# Computed Young's modulus, minimum optical phonon frequency and elastic constant C11 of crystals with the half-Heusler structure that contain silicon

We calculated the Young's modulus, minimum optical phonon frequency and elastic constant C11 of 17 crystals with the half-Heusler structure that contain silicon. The method was PBEsol, and the program was GPAW 26.7.0. The results are in the table.

| crystal | Young's modulus (GPa) | min. optical phonon at Γ (cm⁻¹) | C11 (GPa) |
|---|---|---|---|
| NiCuSi | 57.4 | 235 | 190.93 |
| HfCoSi | 137.1 | 199 | 263.56 |
| CoMoSi | 239.1 | 276 | 341.44 |
| NiSiGe | 115.3 | 228 | 182.44 |
| TiNiSi | 253.3 | 306 | 291.60 |
| VRuSi | 107.5 | 209 | 235.65 |
| HfPtSi | 185.6 | 185 | 244.45 |
| VWSi | 24.0 | 215 | 166.45 |
| HfPdSi | 169.8 | 203 | 218.36 |
| HfNiSi | 237.8 | 247 | 294.09 |
| KAlSi | 42.0 | 226 | 93.45 |
| NbCoSi | 292.4 | 293 | 364.59 |
| VCoSi | 285.5 | 308 | 346.72 |
| TaNiSi | 210.9 | 241 | 305.27 |
| VIrSi | 218.0 | 255 | 294.59 |
| VNiSi | 209.8 | 283 | 269.70 |
| LiInSi | 102.4 | 250 | 104.11 |

Minimum optical phonon frequency and Young's modulus tended to rise together. A higher minimum optical phonon frequency usually came with a higher Young's modulus. Compare NiCuSi with HfPtSi. The minimum optical phonon frequency of NiCuSi was 235 cm⁻¹, that of HfPtSi was 185 cm⁻¹. The Young's modulus came to 57.4 GPa and 185.6 GPa. So the Young's modulus of NiCuSi was lower, against the tendency. The series HfNiSi 247 cm⁻¹, HfPdSi 203 cm⁻¹, HfPtSi 185 cm⁻¹ replaced one element by the next in its group. Each step lowered the minimum optical phonon frequency. By minimum optical phonon frequency, HfNiSi and LiInSi were almost twins, with 247 cm⁻¹ and 250 cm⁻¹. By Young's modulus they were not, with 237.8 GPa and 102.4 GPa.